**Crystals that contain oxygen: minimum direct gaps**

Listed here are minimum direct gaps for 14 crystals that contain oxygen. They were obtained from calculations with VASP 6.6.1 at the SCAN level. Geometry relaxation had been carried out with PBEsol and was not repeated here. Mean atomic masses in the table are derived from the formulae, not from the calculations.

```
crystal             minimum direct gap (eV)  mean atomic mass (u)
HfO2 (I4_1/amd)                       5.229                    70
Ba2LaTaO6 (Pmm2)                      3.734                    69
PbAsO3 (Fm-3m)                        1.313                    66
ZnGaTlO4 (R3m)                        0.724                    58
SnO2 (I4/m)                           2.602                    50
MgSn2O5 (Cmcm)                        2.605                    43
Sr2ZrTiO6 (P4mm)                      3.091                    41
Sr2CaMoO6 (Fm-3m)                     2.542                    41
MgGaInO4 (Imma)                       2.792                    39
TiNbNO3 (P2_1)                        2.538                    34
TiAlO3 (R32)                          0.339                    25
CaTiAl2O6 (P4/mmm)                    1.015                    24
Mg2TiO4 (P-3m1)                       4.937                    23
Li3NbO8 (I-42m)                       3.068                    20
```

The mean atomic mass and the minimum direct gap show no consistent trend with respect to each other here. Of the crystals listed, HfO2 has the largest minimum direct gap, at 5.229 eV, and TiAlO3 the smallest, at 0.339 eV.